**Computed effective hole mass and band gap for crystals of two elements**

This table covers 11 crystals of two elements. The effective hole mass and band gap shown for each were computed with LAK, and the runs were done in VASP. The structures used here come from an earlier relaxation with PBEsol.

| crystal | structure | hole mass (mₑ) | band gap (eV) |
|---|---|---|---|
| Si7Ge | R3m | 0.2 | 1.105 |
| Si9Ge | Cm | 0.2 | 1.130 |
| Si5Sn3 | P-43m | 0.2 | 1.021 |
| SiGe2 | P3m1 | 0.1 | 0.938 |
| SiGe | R-3m | 0.1 | 0.955 |
| Si3N4 | P6_3/m | 1.0 | 5.412 |
| TiO2 | Pbca | 1.5 | 2.944 |
| BaCl2 | P-62m | 1.2 | 5.152 |
| Si5Sn | I-4m2 | 0.2 | 0.770 |
| Li2O | antifluorite | 1.4 | 5.983 |
| WSe3 | P4/ncc | 0.9 | 0.665 |

The 7 crystals that contain silicon have a mean effective hole mass of 0.3 mₑ, and the others one of 1.2 mₑ. As a rule, the effective hole mass is larger where the band gap is larger, with some exceptions. One exception is SiGe, with a band gap of 0.955 eV and an effective hole mass of 0.1 mₑ, compared with WSe3, with a band gap of 0.665 eV and an effective hole mass of 0.9 mₑ. Its band gap is larger, but its effective hole mass is smaller.